Germanium vacancies: defect formation energy, outward shift of the neighbours and maximum shift of a host atom

Here we report the defect formation energy, outward shift of the neighbours and maximum shift of a host atom for 9 germanium vacancies, all calculated with rev-vdW-DF2 using VASP.

| crystal | crystal structure | defect | defect formation energy (eV) | mean outward shift of neighbours (Å) | max. shift of a host atom (Å) |
|---|---|---|---|---|---|
| Zn3GeO4 | R3m | Ge vacancy, cell of 31 atoms | 0.2 | 0.213 | 0.508 |
| Ge3I4Br2 | P-3m1 | Ge vacancy (next to 6 Br), cell of 35 atoms | 2.3 | 0.064 | 0.169 |
| GeSb2Se4 | R3m | Ge vacancy, cell of 27 atoms | 1.4 | -0.004 | 0.210 |
| Ge2Sb2Te5 | P-3m1 | Ge vacancy, cell of 35 atoms | 0.5 | -0.027 | 0.308 |
| GeSb2Te2Se2 | R3m | Ge vacancy, cell of 27 atoms | 1.4 | -0.050 | 0.192 |
| GaGe2SbTe5 | P3m1 | Ge vacancy (site 2 of 2), cell of 35 atoms | 0.4 | -0.059 | 0.368 |
| GeSb2Te2S2 | R3m | Ge vacancy, cell of 27 atoms | 1.5 | -0.085 | 0.200 |
| GeSb2S4 | – | Ge vacancy, sheet, cell of 27 atoms | 1.0 | -0.102 | 1.005 |
| GeSb2Te3S | R3m | Ge vacancy, cell of 27 atoms | 1.3 | -0.149 | 0.197 |

Knowing the outward shift of the neighbours of a crystal here tells little about its defect formation energy. The mean outward shift of the neighbours is -0.112 Å among the 3 crystals that contain sulfur and 0.023 Å among the others.

All defects are neutral. Their energies assume that atoms are exchanged with the pure elements.